Computed mean nearest-neighbour distance and density of crystals of three elements

The following 11 crystals of three elements were calculated with LDA in VASP, and the table reports their mean nearest-neighbour distance and density. The mean atomic mass given in the table is derived from the composition alone.

| crystal | mean nearest-neighbour distance (Å) | mean atomic mass (u) | density (g/cm³) |
|---|---|---|---|
| Sr4BiSb (I4mm) | 3.328 | 113.5 | 5.290 |
| Pb4Te3S (Pm-3m) | 3.137 | 155.5 | 8.365 |
| Sr3SbN (Pm-3m) | 2.753 | 79.7 | 5.033 |
| AuPd5Sn6 (P-3m1) | 2.708 | 120.1 | 10.137 |
| NbCo2Ir (P4/mmm) | 2.593 | 100.7 | 13.457 |
| LaRuSi3 (I4mm) | 2.494 | 64.8 | 6.148 |
| BaSrSi12 (Amm2) | 2.488 | 40.1 | 3.518 |
| CaSnO3 (R3m) | 2.068 | 41.4 | 5.314 |
| HfNbN2 (P3m1) | 2.028 | 74.9 | 9.256 |
| AlGaO3 (C2/m) | 1.832 | 28.9 | 4.982 |
| AlB2N3 (I-4m2) | 1.635 | 15.1 | 3.512 |

Of all entries, NbCo2Ir shows the highest density (13.457 g/cm³). At the other end stands AlB2N3, with 3.512 g/cm³. In general, the mean atomic mass rises with the density, though not in every case. A case that does not fit is the comparison of NbCo2Ir (density 13.457 g/cm³, mean atomic mass 100.7 u) with Pb4Te3S (density 8.365 g/cm³, mean atomic mass 155.5 u), where the higher density is accompanied by a lower mean atomic mass. That Pb4Te3S is less dense than NbCo2Ir while having heavier atoms is explained by the room those atoms take up. The volume per atom is 30.861 Å³ for Pb4Te3S and 12.432 Å³ for NbCo2Ir, and density is the ratio of mean atomic mass to volume per atom. Of the crystals in the table, 3 contain strontium. Their mean density is 4.614 g/cm³, while that of the rest is 7.646 g/cm³. For Sr4BiSb the density is 5.290 g/cm³ and the mean atomic mass 113.5 u. For CaSnO3 the values are 5.314 g/cm³ and 41.4 u, so only the mean atomic mass differs appreciably.